Calculated longitudinal speed of sound, Young's modulus and transverse speed of sound for crystals that contain antimony

This table contains calculated values of longitudinal speed of sound, Young's modulus and transverse speed of sound for 10 crystals that contain antimony. The calculations used MACE-MPA-0 and were carried out in MACE.

| crystal | structure | longitudinal speed of sound (km/s) | Young's modulus (GPa) | transverse speed of sound (km/s) |
|---|---|---|---|---|
| In6Sb5N | P31m | 3.6 | 51.65 | 1.840 |
| K5Sr2Sb3 | I4/mmm | 3.1 | 23.97 | 1.811 |
| TaSbO5 | P1 | 6.7 | 211.92 | 3.567 |
| GaB3SbAs3 | Pmm2 | 5.5 | 121.91 | 2.942 |
| Ta4Fe4Bi3Sb | P-43m | 4.4 | 133.25 | 1.905 |
| AlGa4Sb3As2 | Imm2 | 4.2 | 69.08 | 2.325 |
| Ga3InSbAs2P | Pm | 4.2 | 66.20 | 2.264 |
| GaIn3Sb4 | Cm | 3.5 | 51.26 | 1.907 |
| Al3BSb2As2 | Pmm2 | 4.9 | 70.12 | 2.492 |
| GaIn5Sb3As3 | Cm | 3.6 | 50.67 | 1.898 |

In general, where the longitudinal speed of sound is higher, the transverse speed of sound is higher too. The tendency does not hold for In6Sb5N compared with GaIn3Sb4. Although the longitudinal speed of sound of In6Sb5N is higher (3.6 km/s against 3.5 km/s), its transverse speed of sound, 1.840 km/s, is lower than the 1.907 km/s of GaIn3Sb4. Mean transverse speed of sound: 1.977 km/s for the 4 crystals that contain indium, 2.507 km/s for the remaining crystals.